The table lists formation energy and mean nearest-neighbour distance for 8 crystals that contain zinc, calculated with r2SCAN in VASP.

| crystal | structure | formation energy (eV/atom) | mean nearest-neighbour distance (Å) |
|---|---|---|---|
| LuZnCuAs2 | P3m1 | −0.756 | 2.540 |
| MgZnIn4O8 | F-43m | −1.977 | 2.072 |
| ZnAg2GeTe4 | I-4 | −0.224 | 2.667 |
| Mg2Zn3O5 | Imm2 | −2.154 | 1.968 |
| Zn3CdTe2Se2 | Pm | −0.664 | 2.534 |
| ZnCd2O3 | P-6m2 | −1.252 | 2.183 |
| La2Zn3Pt3 | Amm2 | −0.749 | 2.720 |
| ZnAg3 | P6_3/mmc | −0.007 | 2.831 |

A higher formation energy generally goes with a larger mean nearest-neighbour distance here, though not in every case. One exception: the formation energy of ZnAg2GeTe4 is higher than that of La2Zn3Pt3, −0.224 eV/atom against −0.749 eV/atom, yet its mean nearest-neighbour distance, 2.667 Å, is smaller than 2.720 Å. Formation energy averages −1.794 eV/atom over the 3 crystals that contain oxygen and −0.480 eV/atom over the remaining ones. Of all entries, ZnAg3 has the highest formation energy, −0.007 eV/atom, and Mg2Zn3O5 the lowest formation energy, −2.154 eV/atom.